## A comparison of band gaps in crystals of three elements

In the following table, 14 crystals of three elements are compared by their band gaps. These values come from calculations with PBE+D3(BJ) in GPAW 26.7.0. The crystal structures used here had been relaxed beforehand with a different method, LDA. The mean atomic mass does not come from the calculations, since it is fixed by the chemical formula.

| crystal | band gap (eV) | mean atomic mass (u) |
|---|---|---|
| MgAl2O4 (spinel) | 5.6 | 20.3 |
| ZnAl2O4 (spinel) | 4.3 | 26.2 |
| CaSnO3 (P4mm) | 1.9 | 41.4 |
| CaSnO3 (Amm2) | 1.8 | 41.4 |
| CaSnO3 (R3m) | 1.9 | 41.4 |
| Al6CuAg (P4/mmm) | 0.0 | 41.7 |
| AlCuSe2 (I-42d) | 1.1 | 62.1 |
| In4SbN3 (P-43m) | 0.0 | 77.9 |
| ZnCdSe2 (R3m) | 0.8 | 83.9 |
| LiBiSe2 (P4mm) | 0.0 | 93.5 |
| In4SbAs3 (P-43m) | 0.0 | 100.7 |
| BiSeCl (Pnma) | 1.6 | 107.8 |
| BiSeBr (Pnma) | 1.5 | 122.6 |
| In4Bi3Sb (P-43m) | 0.0 | 151.0 |

Crystals with a higher mean atomic mass mostly have a smaller band gap, although this is a tendency and not a strict rule. BiSeCl departs from this tendency: its mean atomic mass is higher than that of Al6CuAg (107.8 u against 41.7 u), yet its band gap is larger (1.6 eV against 0.0 eV). BiSeBr and In4SbN3 also go against the tendency. Although BiSeBr has a higher mean atomic mass than In4SbN3, at 122.6 u versus 77.9 u, the band gap of BiSeBr is larger, with 1.5 eV against 0.0 eV for In4SbN3. Taking only the 5 crystals that contain oxygen, the mean band gap comes out as 3.1 eV, compared with 0.6 eV for the remaining ones.